Volume per atom and density of crystals of two elements

For 18 crystals of two elements, the volume per atom and density were calculated with PBE, using VASP 6.6.1. The values are given in the table below. The mean atomic mass is determined by the formula alone and does not come from the calculations.

| crystal | structure | volume per atom (Å³) | mean atomic mass (u) | density (g/cm³) |
|---|---|---|---|---|
| Sc5Al | P-6m2 | 23.5 | 41.96 | 3.0 |
| SrSi | Cmcm | 27.7 | 57.85 | 3.5 |
| AlN | Cc | 9.8 | 20.49 | 3.5 |
| AlO2 | Pnma | 9.3 | 19.66 | 3.5 |
| CdH6 | F-43m | 7.9 | 16.92 | 3.6 |
| Zr2S3 | R32 | 21.5 | 55.73 | 4.3 |
| BeTe | Pbca | 23.9 | 68.31 | 4.7 |
| Y2F | CdI2 type | 22.3 | 65.60 | 4.9 |
| ZrSi2 | cubic Laves | 15.5 | 49.13 | 5.2 |
| Zn2S | CdI2 type | 17.1 | 54.27 | 5.3 |
| Mo2Sn3 | Pm-3m | 27.2 | 109.61 | 6.7 |
| NbAs | P3m1 | 20.4 | 83.91 | 6.8 |
| CdTe | Cmcm | 28.9 | 120.00 | 6.9 |
| TeO | Fd-3m | 16.3 | 71.80 | 7.3 |
| TlB2 | fluorite | 15.7 | 75.33 | 8.0 |
| SrTa | CsCl type | 27.7 | 134.28 | 8.0 |
| EuBi | WC type | 36.1 | 180.47 | 8.3 |
| TaBe | CsCl type | 13.4 | 94.98 | 11.8 |

As a rule, the crystals with the higher mean atomic mass are also those with the higher density. This does not hold for Sc5Al and CdH6. The mean atomic mass of Sc5Al is higher (41.96 u against 16.92 u), but its density is lower (3.0 g/cm³ against 3.6 g/cm³). Of the two crystals, Sc5Al has the heavier atoms and is nevertheless the less dense. The cause is the volume per atom, 23.5 Å³ for Sc5Al and 7.9 Å³ for CdH6, which enters the density directly as the denominator of mass over volume per atom. The density ranges from 3.0 g/cm³ for Sc5Al to 11.8 g/cm³ for TaBe.